The table lists the calculated mean nearest-neighbour distance, density and degree of spin polarisation near the Fermi level of 7 crystals of three elements. All values were obtained with TPSS in VASP 6.6.1.

```
crystal,mean nearest-neighbour distance (Å),density (g/cm³),degree of spin polarisation (%)
MnAlCu2 (Heusler),2.5426,6.857,0.9
MnNi2Sn (Heusler),2.5924,9.008,26.1
MnAg2Sn (Heusler),2.8630,8.948,34.1
SrCo2P2 (I4/mmm),2.3996,5.428,34.4
MnAlCo2 (Heusler),2.4447,7.373,83.9
SrTi3O6 (R32),2.0195,4.751,94.3
CrPbO3 (cubic perovskite),2.0816,8.976,100.0
```

Crystals with a larger mean nearest-neighbour distance tend to have a lower degree of spin polarisation near the Fermi level. MnAg2Sn and MnAlCu2 depart from this tendency. The mean nearest-neighbour distance of MnAg2Sn is larger (2.8630 Å against 2.5426 Å), but its degree of spin polarisation near the Fermi level is higher (34.1 % against 0.9 %).